**Maximum shift of a host atom, maximum gap near the Fermi level and outward shift of the neighbours of phosphorus vacancies in crystals that contain phosphorus**

Here we look at 12 phosphorus vacancies in crystals that contain phosphorus. Their maximum shift of a host atom, maximum gap near the Fermi level and outward shift of the neighbours, given in the table, come from calculations with PBE carried out in Quantum ESPRESSO.

```
crystal     crystal structure                                               defect  max. shift of a host atom (Å)  max. gap near the Fermi level (eV)  mean outward shift of neighbours (Å)
In4As3P                 P-43m                          P vacancy, cell of 31 atoms                           0.19                                0.47                                 -0.19
AlInP2                    R3m  P vacancy (next to 3 Al and 1 In), cell of 27 atoms                           0.89                                0.90                                 -0.09
CuP2                   P2_1/c            P vacancy (5-fold site), cell of 23 atoms                           0.64                                0.41                                  0.20
B4P3N                    Pmm2            P vacancy (site 2 of 2), cell of 31 atoms                           0.22                                1.04                                  0.08
B4PN3                   P-43m                          P vacancy, cell of 63 atoms                           0.07                                1.92                                 -0.06
Na4CuAuP2                C2/m                          P vacancy, cell of 31 atoms                           0.20                                0.58                                  0.02
GaInAsP                   R3m                          P vacancy, cell of 27 atoms                           0.41                                0.70                                 -0.20
K4HgP2                   R-3m                          P vacancy, cell of 27 atoms                           0.34                                1.04                                 -0.34
MgMo2P2O10                 P1            P vacancy (site 1 of 2), cell of 29 atoms                           0.52                                1.91                                  0.30
Al2AsP                     Cm            P vacancy (site 3 of 3), cell of 35 atoms                           0.54                                0.90                                 -0.17
BaSr2P2O8                R-3m                          P vacancy, cell of 25 atoms                           1.76                                0.52                                 -0.34
In2AsP                  P-4m2                          P vacancy, cell of 31 atoms                           0.23                                0.53                                 -0.21
```

The maximum shift of a host atom is largest for the P vacancy in BaSr2P2O8, at 1.76 Å, and smallest for the P vacancy in B4PN3, at 0.07 Å. No clear connection between the maximum shift of a host atom and the maximum gap near the Fermi level can be read from these values.